Below are 10 crystals that contain titanium. Their mean nearest-neighbour distance and bulk modulus come from calculations with PET-OMat-S, run in UPET.

```
crystal      structure  mean nearest-neighbour distance (Å)  bulk modulus (GPa)
Ti2AlCu         P4/mmm                               2.7567               116.3
Ti2ZnPd           P4mm                               2.6993               125.0
BaTiAl4Au4        P4mm                               2.6821                75.5
Ti2NbRu3        P4/mmm                               2.6728               213.5
Ti3Ta3SiGe2      P-62m                               2.6036               168.3
Ti2Al3NiRu4       P4mm                               2.5974               188.7
Ti2PtIrSi4          Pm                               2.4334               160.1
ZrHfTi2N4         Cmmm                               2.2050               260.7
Hf3Ti2WN6           Pm                               2.1612               266.3
HfTiN2             R3m                               2.0378               189.3
```

The mean nearest-neighbour distance and the bulk modulus tend to move in opposite directions. A crystal with a larger mean nearest-neighbour distance usually has a lower bulk modulus. Not every pair fits. Compare Ti2NbRu3 (mean nearest-neighbour distance 2.6728 Å, bulk modulus 213.5 GPa) with Ti2PtIrSi4 (mean nearest-neighbour distance 2.4334 Å, bulk modulus 160.1 GPa). The mean nearest-neighbour distance is larger for Ti2NbRu3, and yet the bulk modulus is higher. Likewise, compare ZrHfTi2N4 with HfTiN2. The mean nearest-neighbour distance is larger for ZrHfTi2N4, at 2.2050 Å rather than 2.0378 Å. The bulk modulus does not follow this order. It is higher for ZrHfTi2N4, 260.7 GPa against 189.3 GPa. Ti2ZnPd has a mean nearest-neighbour distance of 2.6993 Å and Ti2NbRu3 one of 2.6728 Å, so the two are nearly equal in this respect. Their bulk modulus tells a different story: 125.0 GPa for Ti2ZnPd, 213.5 GPa for Ti2NbRu3.